A table of distance to the site's neighbours and change in volume per atom for point defects in crystals that contain magnesium

We look at 19 point defects in crystals that contain magnesium in this table. The columns hold the distance to the site's neighbours and change in volume per atom. Every value was calculated with the unnamed code using PBEsol.

```
crystal       crystal structure                                             defect  mean distance to neighbours (Å)  change in volume (%)
MgCN2                  P6_3/mmc                                            5.56% B                           1.3310                  0.13
BaMg2P2O8                   R-3                                             25% As                           1.6992                  1.99
MgBi2O6                P4_2/mnm                         Ti-doped, cell of 36 atoms                           1.9798                 -2.02
MgF2                   P4_2/mnm                         Zn-doped, cell of 24 atoms                           2.0319                  0.74
MgZnCdO3                     Cm                         In-doped, cell of 36 atoms                           2.0811                  2.15
MgCoGeO4                   Imma                         In-doped, cell of 28 atoms                           2.1428                  3.51
Mg4ZnO5                    C2/m                                           12.5% Li                           2.1525                 -1.06
Mg2GeO4                  spinel                         Ag-doped, cell of 56 atoms                           2.2263                  1.42
MgSiN2                   Pna2_1                         Na-doped, cell of 32 atoms                           2.2844                  1.60
Mg2C               antifluorite                         Co-doped, cell of 48 atoms                           2.2886                 -1.01
MgZn3O4                    P3m1                         Se-doped, cell of 32 atoms                           2.3420                  4.55
La2MgHfO6                P2_1/c                          S-doped, cell of 40 atoms                           2.3491                  2.94
MgCdHgTe3                  P3m1                          P-doped, cell of 48 atoms                           2.4676                 -1.54
Mg2InCuS4                 I-42m                         Cl-doped, cell of 32 atoms                           2.6602                  1.64
Mg2Zn2Hg3Te7                 Cm                         Ga-doped, cell of 28 atoms                           2.7335                  1.31
Mg2AsI                     P3m1  25% Te, −0.75% biaxial strain in the (0001) plane                           2.7665                  0.33
Mg2Zn3Te5                   R3m                         In-doped, cell of 30 atoms                           2.8994                  2.56
MgAl2Cu                    Cmcm                         Li-doped, cell of 48 atoms                           2.9638                 -0.25
Ba2MgGa7                  P-4m2                                             10% La                           3.4462                 -0.95
```

Now compare distance to the site's neighbours and change in volume per atom. In this table there is no clear relation between them. Take In-doped MgCoGeO4 and Mg4ZnO5 with 12.5% Li. By distance to the site's neighbours they are almost twins, at 2.1428 Å and 2.1525 Å. By change in volume per atom they differ clearly, at 3.51 % and -1.06 %. In this set, Se-doped MgZn3O4 has the largest change in volume per atom: 4.55 %. Ti-doped MgBi2O6 lies at the other end, with -2.02 %.